Calculations with PBEsol in Quantum ESPRESSO supplied the electron affinity, band gap and mean nearest-neighbour distance shown here for 10 sheets that contain bromine.

```
crystal   electron affinity (eV)  band gap (eV)  mean nearest-neighbour distance (Å)
In4BrCl3                    2.59           2.42                                 2.84
HgBr2                       4.81           2.11                                 2.64
CuBr                        3.63           1.57                                 2.45
CrSBr                       5.28           0.43                                 2.40
Al2PBr                      4.37           0.45                                 2.46
AuBr                        5.58           0.28                                 2.76
In4Br3Cl                    2.66           2.09                                 2.92
BiSBr                       5.06           1.65                                 2.82
PbBr2                       4.26           2.67                                 3.03
InBr                        2.72           2.26                                 2.96
```

At 2.67 eV, the band gap of PbBr2 is the largest listed. AuBr sits at the other end with 0.28 eV. In general, a larger mean nearest-neighbour distance goes with a larger band gap in this table. For AuBr (mean nearest-neighbour distance 2.76 Å, band gap 0.28 eV) and CuBr (mean nearest-neighbour distance 2.45 Å, band gap 1.57 eV), the tendency fails: the larger mean nearest-neighbour distance belongs to AuBr, yet its band gap is smaller. Also against the trend: BiSBr has a larger mean nearest-neighbour distance than HgBr2 (2.82 Å vs. 2.64 Å) but a smaller band gap (1.65 eV vs. 2.11 eV). The 3 crystals that contain indium have a mean band gap of 2.26 eV, the others one of 1.31 eV.